Computed shear modulus and volume per atom of crystals of two elements

The table lists shear modulus and volume per atom for 12 crystals of two elements. All values were calculated with WC in GPAW.

| crystal | shear modulus (GPa) | volume per atom (Å³) |
|---|---|---|
| ZrZn3 (Cu3Au type) | 51 | 16.087 |
| InN (rock salt) | 105 | 12.544 |
| ScN (zinc blende) | 44 | 14.163 |
| ZnTe (zinc blende) | 24 | 27.786 |
| ZnTe (wurtzite) | 24 | 27.777 |
| PtSe (rock salt) | 32 | 17.863 |
| BP (zinc blende) | 164 | 11.575 |
| AlP (rock salt) | 50 | 16.049 |
| VZn3 (Cu3Au type) | 74 | 13.385 |
| ZnCu (CsCl type) | 36 | 12.403 |
| NbZn3 (Cu3Au type) | 81 | 14.613 |
| MgTe (wurtzite) | 11 | 33.349 |

The volume per atom and the shear modulus tend to move in opposite directions in this table. One exception is NbZn3. Its volume per atom of 14.613 Å³ exceeds the 12.403 Å³ of ZnCu. Its shear modulus, 81 GPa, is nevertheless higher than the 36 GPa of ZnCu. Compare InN and ZnCu. Their volume per atom is almost equal: 12.544 Å³ and 12.403 Å³. Their shear modulus is not: 105 GPa and 36 GPa. The shear modulus is highest for BP (164 GPa). It is lowest for MgTe (11 GPa). Averaged over the 3 crystals that contain tellurium, the shear modulus is 20 GPa. Averaged over the others, it is 71 GPa.